## Calculated Young's modulus, elastic constant C13 and effective hole mass of crystals that contain gallium

Below you will find 10 crystals that contain gallium, each with its Young's modulus, elastic constant C13 and effective hole mass. These numbers were calculated, not measured: the method is PBE, and the program is GPAW 26.7.0.

<table>
<tr><th>crystal</th><th>structure</th><th>Young's modulus (GPa)</th><th>C13 (GPa)</th><th>hole mass (mₑ)</th></tr>
<tr><td>YScGaN3</td><td>P3m1</td><td>228.4</td><td>92.03</td><td>0.6</td></tr>
<tr><td>ScAlGaN3</td><td>P3m1</td><td>356.4</td><td>89.86</td><td>0.7</td></tr>
<tr><td>GaBSbAs</td><td>R3m</td><td>132.5</td><td>29.51</td><td>0.1</td></tr>
<tr><td>Al2GaSb2As</td><td>I-4m2</td><td>80.2</td><td>38.40</td><td>0.1</td></tr>
<tr><td>Ga2CS</td><td>P3m1</td><td>126.0</td><td>27.08</td><td>0.3</td></tr>
<tr><td>GaCd2CuS4</td><td>I-42m</td><td>63.0</td><td>54.33</td><td>0.4</td></tr>
<tr><td>Ga2CdS4</td><td>I-4</td><td>53.5</td><td>30.43</td><td>0.5</td></tr>
<tr><td>GaInCdSe4</td><td>I-4</td><td>42.0</td><td>21.53</td><td>0.3</td></tr>
<tr><td>TaGaC2</td><td>P6_3mc</td><td>163.4</td><td>85.53</td><td>3.1</td></tr>
<tr><td>Ga2CdTe4</td><td>I-4</td><td>38.8</td><td>20.60</td><td>0.2</td></tr>
</table>

The Young's modulus runs from 38.8 GPa for Ga2CdTe4 up to 356.4 GPa for ScAlGaN3. Crystals with a higher Young's modulus mostly have a higher elastic constant C13 as well. Here is one case that does not fit: the Young's modulus is 132.5 GPa for GaBSbAs and 63.0 GPa for GaCd2CuS4, while the elastic constant C13 is 29.51 GPa for GaBSbAs and 54.33 GPa for GaCd2CuS4, so GaBSbAs has the lower elastic constant C13 of the two. The crystals that contain cadmium, 4 in all, have a mean Young's modulus of 49.3 GPa, while the other crystals have a mean of 181.2 GPa.